**Minimum optical phonon frequency and Young's modulus in crystals of space group Pm, computed values**

Below are minimum optical phonon frequency and Young's modulus for 10 crystals of space group Pm. All numbers come from MACE-MPA-0 calculations run in MACE.

```
crystal     min. optical phonon at Γ (cm⁻¹)  Young's modulus (GPa)
Nb2W2Si7Ge                           125.49                    371
NbCo3Ir3Mo                            88.19                    340
Ta4NbW3C4                             76.36                    303
FeNi3B4                              145.81                    294
CoPtRu2Si4                            96.02                    241
NbMo2CN2                              68.18                    169
Si5Ge5Pb2                             42.65                     69
Al2GaInSb4                            40.97                     59
MgMnCd2S4                             39.36                     41
ZnSnS2                                70.25                     29
```

Sorting by minimum optical phonon frequency puts the crystals roughly, but not strictly, in order of rising Young's modulus. Not every pair fits. FeNi3B4 has 145.81 cm⁻¹ for the minimum optical phonon frequency and NbCo3Ir3Mo has 88.19 cm⁻¹, but the Young's modulus of FeNi3B4 (294 GPa) is lower than that of NbCo3Ir3Mo (340 GPa). Between MgMnCd2S4 (39.36 cm⁻¹) and FeNi3B4 (145.81 cm⁻¹) lies the whole spread of minimum optical phonon frequency in this table.